## Values of formation energy, minimum optical phonon frequency and bulk modulus calculated for crystals of space group Cm

The table lists the calculated formation energy, minimum optical phonon frequency and bulk modulus of 9 crystals of space group Cm. All values were obtained with SevenNet-l3i5 in SevenNet.

```
crystal      formation energy (eV/atom)  min. optical phonon at Γ (cm⁻¹)  bulk modulus (GPa)
YScGa4N6                         −0.845                            122.0                 150
Co5NiRu                           0.045                            104.0                 207
LuAlGa2O6                        −2.557                             76.3                 141
CoRu3Mo2                          0.023                             72.3                 276
Cr3WMo2N6                        −0.447                             65.7                 267
ZnSnO3                           −1.372                             64.6                  92
AlGa2InS6                        −0.679                             49.2                  26
AlGa3In2Sb6                      −0.125                             30.5                  33
GaInBiP                          −0.093                             27.9                  46
```

The bulk moduli and minimum optical phonon frequencies in the table are broadly correlated: crystals with a higher bulk modulus mostly show a higher minimum optical phonon frequency. Counter to this tendency, the minimum optical phonon frequency of CoRu3Mo2 (72.3 cm⁻¹) is lower than that of YScGa4N6 (122.0 cm⁻¹), even though the bulk modulus of CoRu3Mo2 is higher (276 GPa vs 150 GPa).

Cr3WMo2N6 and LuAlGa2O6 constitute a further exception. The bulk modulus of Cr3WMo2N6 (267 GPa) is higher than that of LuAlGa2O6 (141 GPa), but its minimum optical phonon frequency (65.7 cm⁻¹) is lower than that of LuAlGa2O6 (76.3 cm⁻¹). The mean minimum optical phonon frequency amounts to 35.9 cm⁻¹ for the 3 crystals that contain indium and to 84.2 cm⁻¹ for all other crystals in the table.